Density and volume per atom of crystals that contain niobium

The density and volume per atom of 18 crystals that contain niobium follow. They were calculated with SevenNet, using SevenNet-0.

```
crystal      structure  density (g/cm³)  volume per atom (Å³)
Hf3Nb2N5          R-3m            11.46                11.468
HfNbO4          P2_1/c             7.39                12.555
Nb2CO             Imm2             7.73                11.487
TaNb2P3          P-6m2             7.88                16.137
HfNbCo2Si2      Pmc2_1             8.82                13.978
Hf3NbAl12        Im-3m             5.89                16.779
Nb6C5             C2/m             7.52                12.396
NbPd3           I4/mmm            10.86                15.757
ScNbO4            P2/c             4.62                12.082
TiTa2Nb2Ru5     P4/mmm            11.52                15.869
Ti2NbSnO8         Imm2             5.18                11.620
La3Y3Nb2O14         Pm             5.72                14.435
Nb2VPO10            Pm             3.57                14.201
Nb2O5             Cmmm             4.37                14.423
KNb2AlO6         I-42m             4.77                12.105
Ta2NbC3           Immm            12.00                11.321
NbW          CsCl type            13.47                17.062
TaNbAg2O6       P4/mmm             7.54                12.903
```

NbW has the highest density in the table, 13.47 g/cm³. Nb2VPO10 has the lowest density, 3.57 g/cm³. There is no clear link between the volume per atom and the density in these data. Density is the mean atomic mass divided by the volume per atom. With mass in u and volume in Å³, multiply by 1.6605 to get g/cm³. Crystals that contain oxygen: 9 entries, mean density 5.65 g/cm³. All others: mean density 9.94 g/cm³. Hf3Nb2N5 and Ti2NbSnO8 have nearly the same volume per atom: 11.468 Å³ and 11.620 Å³. Their density differs clearly: 11.46 g/cm³ and 5.18 g/cm³.